### The gap between filled and empty levels and maximum shift of a host atom of point defects in crystals that contain molybdenum

Calculations with PBE, carried out in GPAW 26.7.0, give the gap between filled and empty levels and maximum shift of a host atom of the 11 point defects in crystals that contain molybdenum listed below.

| crystal | crystal structure | defect | gap between filled and empty levels (eV) | max. shift of a host atom (Å) |
|---|---|---|---|---|
| MoSi2 | P6_222 | H interstitial, cell of 28 atoms | 0.00 | 0.150 |
| WMo2Ge6 | C222 | W vacancy, cell of 35 atoms | 0.00 | 0.118 |
| WMoO6 | P4/n | Mo vacancy, cell of 31 atoms | 0.00 | 0.184 |
| W2MoSi6 | C222 | Si vacancy (next to 3 Mo, 5 Si and 2 W), cell of 35 atoms | 0.00 | 0.184 |
| TaMoSe2S2 | – | Ta vacancy, sheet, cell of 35 atoms | 0.00 | 0.210 |
| WMoS4 | – | Mo vacancy, sheet, cell of 35 atoms | 0.21 | 0.080 |
| MoTeS | – | S vacancy, sheet, cell of 35 atoms | 0.46 | 0.072 |
| MoS2 | – | S-on-Mo antisite, sheet, cell of 36 atoms | 0.51 | 0.104 |
| MoTe2 | – | Te vacancy, sheet, cell of 35 atoms | 0.82 | 0.164 |
| W2MoS6 | – | S vacancy (next to 2 Mo and 1 W), sheet, cell of 26 atoms | 0.92 | 0.069 |
| Mo3Se2S4 | – | S-on-Se antisite, sheet, cell of 36 atoms | 1.57 | 0.048 |

A mean gap between filled and empty levels of 0.61 eV is found for the 6 crystals that contain sulfur, compared with 0.16 eV for the others. A tendency can be seen for the maximum shift of a host atom to be smaller in crystals whose gap between filled and empty levels is larger. Against this trend, the Te vacancy in MoTe2 has a larger gap between filled and empty levels than the Mo vacancy in WMoS4 (0.82 eV and 0.21 eV), but a maximum shift of a host atom that is larger, 0.164 Å as opposed to 0.080 Å.